### Computed minimum direct gaps of crystals of space group C2

For 12 crystals of space group C2, the table gives the minimum direct gaps calculated with rSCAN in GPAW. PBE was used beforehand to relax the crystal structures. Unlike the other columns, the mean atomic mass comes directly from the formula.

| crystal | mean atomic mass (u) | minimum direct gap (eV) |
|---|---|---|
| Si3GeO8 | 23.7 | 5.3 |
| ZrSiGe2O8 | 32.7 | 4.9 |
| LiGaAs2O7 | 30.8 | 3.2 |
| Ga2In2SbAs2P | 84.0 | 0.2 |
| HfSiGe2O8 | 40.0 | 4.8 |
| Si2GeO6 | 25.0 | 5.4 |
| Al2In2SbAs2P | 73.3 | 1.0 |
| GaTlTeSe | 120.2 | 0.7 |
| TiSi3O8 | 21.7 | 4.9 |
| SiGe2SnO8 | 35.0 | 3.4 |
| LiAlAs2O7 | 26.9 | 3.8 |
| GaInTeSe | 97.8 | 0.7 |

Mean atomic mass and minimum direct gap tend to move in opposite directions here: a larger minimum direct gap mostly comes with a lower mean atomic mass. One exception is HfSiGe2O8: its minimum direct gap is larger than that of LiGaAs2O7 (4.8 eV against 3.2 eV), yet its mean atomic mass is higher (40.0 u against 30.8 u).

Similarly, the minimum direct gap of ZrSiGe2O8 (4.9 eV) is larger than that of LiAlAs2O7 (3.8 eV), and yet the mean atomic mass of ZrSiGe2O8, 32.7 u, is higher than the 26.9 u of LiAlAs2O7. Averaged over the 8 crystals that contain oxygen, the minimum direct gap is 4.5 eV. For the rest it is 0.7 eV. With 5.4 eV, Si2GeO6 has the largest minimum direct gap listed, while Ga2In2SbAs2P has the smallest at 0.2 eV.